Summary: density, maximum zone-centre phonon frequency without LO shift, bulk modulus and volume per atom of crystals of space group Pmm2 that contain tin

The table lists the density, maximum zone-centre phonon frequency without LO shift, bulk modulus and volume per atom of 7 crystals of space group Pmm2 that contain tin, which I calculated with SevenNet-l3i5 in SevenNet.

| crystal | density (g/cm³) | max. phonon at Γ, no LO shift (cm⁻¹) | bulk modulus (GPa) | volume per atom (Å³) |
|---|---|---|---|---|
| BaHf2SnO6 | 8.0 | 666 | 137 | 14.723 |
| Ni3Ag2AuSn2 | 10.7 | 188 | 127 | 15.962 |
| Cu3Pd3Sn2 | 9.9 | 194 | 126 | 15.621 |
| AlCu6Sn | 8.2 | 279 | 125 | 13.390 |
| Ni3CuAg2Sn2 | 9.5 | 216 | 122 | 15.156 |
| Ag3Pd3Sn2 | 10.3 | 165 | 114 | 17.678 |
| Au3Pd3Sn2 | 13.2 | 152 | 114 | 17.986 |

The highest maximum zone-centre phonon frequency without LO shift I found is that of BaHf2SnO6 (666 cm⁻¹). The lowest maximum zone-centre phonon frequency without LO shift is that of Au3Pd3Sn2 (152 cm⁻¹). The maximum zone-centre phonon frequency without LO shift and the density tend to run against each other: a higher maximum zone-centre phonon frequency without LO shift mostly comes with a lower density. Compared with Ag3Pd3Sn2, Ni3Ag2AuSn2 has a higher maximum zone-centre phonon frequency without LO shift (188 cm⁻¹ against 165 cm⁻¹) and still a density that is higher (10.7 g/cm³ against 10.3 g/cm³). Replacing one element by the next in its group, as in Cu3Pd3Sn2 194 cm⁻¹, Ag3Pd3Sn2 165 cm⁻¹, Au3Pd3Sn2 152 cm⁻¹, lowers the maximum zone-centre phonon frequency without LO shift at each step. Split by whether they contain palladium, the crystals give mean maximum zone-centre phonon frequencies without LO shift of 170 cm⁻¹ (the 3 that do) and 337 cm⁻¹ (the rest). These calculations do not show whether all of these crystals can be made, and some of them exist only on paper.